Mean nearest-neighbour distance, Debye temperature and density for a set of crystals that contain tellurium

For 18 crystals that contain tellurium we calculated the mean nearest-neighbour distance, Debye temperature and density with PBEsol, using the unnamed plane-wave code, and collected the results in the table below.

| crystal | structure | mean nearest-neighbour distance (Å) | elastic Debye temperature (K) | density (g/cm³) |
|---|---|---|---|---|
| GePb4Te5 | R-3m | 3.15 | 200.9 | 8.039 |
| KNaAl2Te4 | I422 | 2.84 | 187.0 | 4.396 |
| Cd3Hg2Te5 | R3m | 2.81 | 149.5 | 6.664 |
| ZnCd3Te4 | P3m1 | 2.74 | 169.0 | 5.816 |
| GaCdBiTe | R3m | 2.73 | 171.2 | 6.546 |
| PdTe2 | Pa-3 | 2.72 | 217.3 | 8.446 |
| GaCuTe2 | I4_1/amd | 2.71 | 251.0 | 7.374 |
| HgZnTe2 | R3m | 2.68 | 169.3 | 6.956 |
| Ga2HgTe4 | I-42m | 2.67 | 167.5 | 6.506 |
| Mg2Cd3Te3Se2 | Cm | 2.67 | 178.2 | 4.977 |
| MgZnAlCuTe4 | I-4 | 2.61 | 217.1 | 5.005 |
| Cu2HgSiTe4 | I-42m | 2.58 | 206.2 | 6.586 |
| Zn5CdTe5S | P3m1 | 2.57 | 214.3 | 5.606 |
| Al2Ag2TeSe3 | C2 | 2.48 | 211.6 | 5.179 |
| Co2NiTe4 | spinel | 2.45 | 278.4 | 8.043 |
| Mg2Be2TeSe3 | R3m | 2.37 | 280.9 | 3.935 |
| BeCu2GeTe2Se2 | C2 | 2.35 | 272.9 | 5.768 |
| ZnTe2O5 | Pbcn | 1.92 | 318.4 | 5.750 |

Across the table, a larger mean nearest-neighbour distance tends to go with a lower Debye temperature. GePb4Te5 and Ga2HgTe4 are an example where the tendency fails: the mean nearest-neighbour distance of GePb4Te5 is larger (3.15 Å against 2.67 Å), and still its Debye temperature, 200.9 K, is higher than the 167.5 K found for Ga2HgTe4. Compare GaCdBiTe and GaCuTe2. Their mean nearest-neighbour distances, 2.73 Å and 2.71 Å, are close, while their Debye temperatures are not: 171.2 K for GaCdBiTe, 251.0 K for GaCuTe2.